For 16 films with (010) faces, the table reports the surface energy and work function. All entries come from PBEsol calculations that we run in Quantum ESPRESSO.

<table>
<tr><th>crystal</th><th>crystal structure</th><th>film</th><th>surface energy (J/m²)</th><th>work function (eV)</th></tr>
<tr><td>Sr2Ge(010)</td><td>Pnma</td><td>5.1 Å</td><td>0.47</td><td>2.182</td></tr>
<tr><td>ScCu(010)</td><td>Cmcm</td><td>19.8 Å</td><td>1.30</td><td>3.518</td></tr>
<tr><td>ZrNi(010)</td><td>Cmcm</td><td>4.9 Å</td><td>1.73</td><td>3.533</td></tr>
<tr><td>ScInN2(010)</td><td>C2/m</td><td>4.9 Å</td><td>2.41</td><td>4.144</td></tr>
<tr><td>Al2CoNi(010)</td><td>Pmc2_1</td><td>9.8 Å</td><td>2.12</td><td>4.225</td></tr>
<tr><td>Sb2Te3(010)</td><td>Immm</td><td>12.5 Å</td><td>0.23</td><td>4.309</td></tr>
<tr><td>ScVSi2Ge2(010)</td><td>Amm2</td><td>5.4 Å</td><td>1.72</td><td>4.343</td></tr>
<tr><td>Sb4Te5Se(010)</td><td>Cm</td><td>6.3 Å</td><td>0.42</td><td>4.397</td></tr>
<tr><td>TiNiGe(010)</td><td>Pnma</td><td>3.7 Å</td><td>2.12</td><td>4.502</td></tr>
<tr><td>NiSb2(010)</td><td>Pnnm</td><td>15.7 Å</td><td>0.98</td><td>4.520</td></tr>
<tr><td>AlIn3Pt2(010)</td><td>Cmmm</td><td>12.5 Å</td><td>1.30</td><td>4.562</td></tr>
<tr><td>TiAs2(010)</td><td>Pnnm</td><td>16.4 Å</td><td>1.15</td><td>4.781</td></tr>
<tr><td>Ta2W2Mo(010)</td><td>Fmm2</td><td>9.1 Å</td><td>3.04</td><td>4.832</td></tr>
<tr><td>Au3Pt(010)</td><td>C2/m</td><td>5.7 Å</td><td>1.51</td><td>5.242</td></tr>
<tr><td>Ta2S5(010)</td><td>Pmmn</td><td>22.5 Å</td><td>0.58</td><td>5.400</td></tr>
<tr><td>BaCuF4(010)</td><td>Cmc2_1</td><td>21.4 Å</td><td>0.19</td><td>5.867</td></tr>
</table>

The surface energy and the work function show no clear relation in this table.